**Results for crystals of space group Pmmn that contain germanium: density and bulk modulus**

Each row of the table is one of 10 crystals of space group Pmmn that contain germanium. The columns hold density and bulk modulus, and these were computed in MACE 0.3.16 with MACE-MPA-0.

```
crystal    density (g/cm³)  bulk modulus (GPa)
Cs3CuGe4             4.282                17.7
Cs3AgGe4             4.310                16.1
TiSiGe2O8            5.092               218.8
SiGe2SnO8            5.824               211.1
SiGeSn2O8            6.027               192.0
Ni3Si2Ge             6.973               163.2
TiNi2Ge              7.772               162.8
NbNi2Ge              8.653               184.2
HfNb3Ge4             8.938               158.8
NiPtGe              12.720               176.4
```

The highest bulk modulus in this set belongs to TiSiGe2O8, and the lowest bulk modulus belongs to Cs3AgGe4. Their values are 218.8 GPa and 16.1 GPa. We find no clear trend connecting density and bulk modulus for these crystals.